For each of 8 point defects in crystals that contain tellurium, the table gives the change in volume per atom and distance to the site's neighbours as calculated with PBE in GPAW.

```
crystal,crystal structure,defect,change in volume (%),mean distance to neighbours (Å)
CdHgTeS,Pmm2,"Bi-doped, cell of 32 atoms",1.9,2.90
Te2Se,C2,"Sb-doped, cell of 27 atoms",-1.8,2.79
ZnCd3Te3Se,R3m,"Cu-doped, cell of 32 atoms",-2.3,2.61
CuTe2,Pa-3,"Ag-doped, cell of 24 atoms",2.2,2.91
Zn5HgTe4Se2,P3m1,8.33% Sb,-0.6,2.61
ZnHgTeS,R3m,25% As,-3.3,2.49
Zn5HgTeS5,P3m1,"Cd-doped, cell of 36 atoms",1.4,2.55
HgZnTe2,P3m1,16.7% P,-6.6,2.52
```

The distance to the site's neighbours and the change in volume per atom broadly move together: crystals with a larger distance to the site's neighbours generally have a larger change in volume per atom. Sb-doped Te2Se and Cd-doped Zn5HgTeS5 run against this: Sb-doped Te2Se has the larger distance to the site's neighbours (2.79 Å against 2.55 Å), yet its change in volume per atom is smaller, -1.8 % against 1.4 %. Crystals that contain zinc (5 in the table) average -2.3 % in change in volume per atom, and the rest 0.8 %. Ag-doped CuTe2 has the largest change in volume per atom (2.2 %), while HgZnTe2 with 16.7% P has the smallest change in volume per atom (-6.6 %).